Calculated estimated Vickers hardness and lattice parameter b of crystals of space group Amm2

Listed here are 7 crystals of space group Amm2 together with their estimated Vickers hardness and lattice parameter b, each value having been calculated at the PBEsol level in the unnamed plane-wave code.

| crystal | estimated Vickers hardness (GPa) | b (Å) |
|---|---|---|
| Al4As3P | 6.2 | 7.952 |
| GaIn3As2P2 | 4.8 | 8.293 |
| AlInB2P4 | 9.6 | 7.034 |
| In4As3P | 4.1 | 8.542 |
| Al4AsP3 | 6.7 | 7.808 |
| Al10GaInAs12 | 5.8 | 8.079 |
| Al2Ga2SbAs3 | 5.5 | 8.191 |

The ranking by estimated Vickers hardness is the exact reverse of the ranking by lattice parameter b.